Survey of band gaps in crystals that contain oxygen

For this screening we calculated the band gaps of 14 crystals that contain oxygen using revPBE as implemented in GPAW 26.7.0, and the results are collected in the table. We took structures that had already been relaxed with PBE. The mean atomic mass listed for each crystal is fixed by its formula and is not an outcome of the calculations.

```
crystal              mean atomic mass (u)  band gap (eV)
NaLiNb2O6 (R3)                       31.2           4.03
Y2O3 (P-3m1)                         45.2           4.25
BaSrZr2O6 (Cmmm)                     50.3           3.20
Ba2TiSnO6 (Pmm2)                     53.7           1.75
Y3AlO6 (Cm)                          39.0           3.68
CaMgSO (Pmmm)                        28.1           0.61
CaWO4 (I4_1/a)                       48.0           4.03
AlGa3O6 (R32)                        33.2           3.03
HfSnO4 (P-4m2)                       60.2           1.84
TiSnO4 (Pmn2_1)                      38.4           1.77
Al2GaInCu4O8 (P2/m)                  38.8           1.06
Sr2ZrO4 (I4/mmm)                     47.2           3.24
Ca2ScNbO6 (I4/m)                     31.4           3.24
ZrFePb2O6 (Fm-3m)                    65.7           0.00
```

The mean atomic mass does not follow the band gap in any obvious way here. Take Ba2TiSnO6 and TiSnO4. Their band gap is almost the same, 1.75 eV and 1.77 eV, but the mean atomic mass comes out clearly different, 53.7 u and 38.4 u.

Keep in mind that revPBE usually gives band gaps smaller than those found by measurement. Not every crystal here is known to be makeable. Calculations of this kind can't settle that, and some exist only on paper.